### Net spin moment per atom and density of states near the Fermi level of crystals that contain vanadium

Calculation setup: LDA, code VASP. The table gives net spin moment per atom and density of states near the Fermi level for 13 crystals that contain vanadium. The structures had been relaxed with r2SCAN beforehand.

```
crystal            net moment per atom (μB)  DOS within 0.2 eV of the Fermi level (states/eV per atom)
V2Zn5Fe (P-4m2)                       0.000                                                      0.792
V2Co4Si3Ge (Amm2)                     0.000                                                      0.898
Ti3VN4 (Pm-3m)                        0.055                                                      0.579
SrCaZrVO6 (F-43m)                     0.081                                                      0.358
SrMgZrVO6 (F-43m)                     0.091                                                      0.327
SrZrVPbO6 (F-43m)                     0.095                                                      0.371
V2Zn5Pt (C222)                        0.295                                                      0.894
V2Zn5Al (C222)                        0.438                                                      0.998
V2Zn5In (C222)                        0.539                                                      0.885
VCuI2F (P2/m)                         0.595                                                      0.711
VCuBr2F (P2/m)                        0.600                                                      0.617
VCuCl2F (P2/m)                        0.600                                                      0.543
V2MnRuO6 (R3)                         0.706                                                      0.721
```

In this set, density of states near the Fermi level does not follow net spin moment per atom in any clear way.